# Change in volume per atom and distance to the site's neighbours in point defects in crystals that contain selenium, calculated values

The table holds 10 point defects in crystals that contain selenium. It lists their change in volume per atom and distance to the site's neighbours. The unnamed code was used to compute these with r2SCAN+D3(BJ)-ATM.

```
crystal	crystal structure	defect	change in volume (%)	mean distance to neighbours (Å)
In5AgSe4S4	P-42m	Zn-doped, cell of 28 atoms	-2.1	2.408
Ga3InTeSe3	P3m1	Br-doped, −0.75% biaxial strain in the (0001) plane, cell of 32 atoms	-0.7	2.644
CdCu2SnSe4	I-42m	Ge-doped, cell of 32 atoms	-1.5	2.416
Mo4Se3S5	P3m1	Bi-doped, cell of 36 atoms	1.2	2.884
KMo3Se3	P6_3/m	Cl-doped, cell of 28 atoms	-0.2	2.663
Cu2ZnSnSe4	I-4	Au-doped, cell of 40 atoms	1.2	2.577
Zn3Ga2Se6	R3	Li-doped, cell of 33 atoms	0.0	2.461
Pt5Te2Se8	P-3m1	S-doped, cell of 45 atoms	-0.2	2.462
Hf2TeSe2S	P3m1	P-doped, cell of 24 atoms	-1.7	2.530
InSe	P-6m2	Te-doped, cell of 32 atoms	1.5	2.803
```

Bi-doped Mo4Se3S5 has the largest distance to the site's neighbours in the table, at 2.884 Å. Zn-doped In5AgSe4S4 has the smallest, at 2.408 Å. Crystals with a larger change in volume per atom mostly have a larger distance to the site's neighbours as well. This is a tendency, not a strict rule. Compare Li-doped Zn3Ga2Se6 with Br-doped Ga3InTeSe3. The change in volume per atom is larger for Li-doped Zn3Ga2Se6, at 0.0 % against -0.7 %. The distance to the site's neighbours of Li-doped Zn3Ga2Se6, 2.461 Å, is nevertheless smaller than that of Br-doped Ga3InTeSe3, 2.644 Å.